Table of crystals of three elements with elastic constant C13, elastic constant C33 and elastic constant C11

We calculate elastic constant C13, elastic constant C33 and elastic constant C11 for 9 crystals of three elements with MACE-MPA-0, running MACE 0.3.16, and list the results below. We take the mean atomic mass from the formula, not from the calculations.

| crystal | structure | C13 (GPa) | mean atomic mass (u) | C33 (GPa) | C11 (GPa) |
|---|---|---|---|---|---|
| GdAgS2 | R3m | 25.1 | 82.31 | 35.8 | 74 |
| Na3SeS2 | P4/mmm | 7.5 | 35.34 | 88.3 | 21 |
| Al7Sb3P4 | R3m | 47.5 | 48.43 | 132.3 | 119 |
| LuSc3O6 | R3 | 97.7 | 40.58 | 235.6 | 297 |
| Fe4Si3Sn | R3 | 92.8 | 53.29 | 255.8 | 270 |
| Ta2Co3Ag | R-3m | 147.4 | 107.76 | 267.4 | 341 |
| TaNiSi2 | P4/mmm | 163.2 | 73.95 | 288.8 | 201 |
| Ru6Si2Ge | P-62m | 198.8 | 81.69 | 389.9 | 334 |
| W2MoN3 | R32 | 252.4 | 84.28 | 975.0 | 727 |

The elastic constant C13 and the elastic constant C11 tend to rise together here: a higher elastic constant C13 usually comes with a higher elastic constant C11. TaNiSi2 and LuSc3O6 do not fit the tendency. With the higher elastic constant C13 (163.2 GPa against 97.7 GPa), TaNiSi2 still has the lower elastic constant C11 (201 GPa against 297 GPa). W2MoN3 has the highest elastic constant C11 in the table, at 727 GPa, and Na3SeS2 the lowest, at 21 GPa.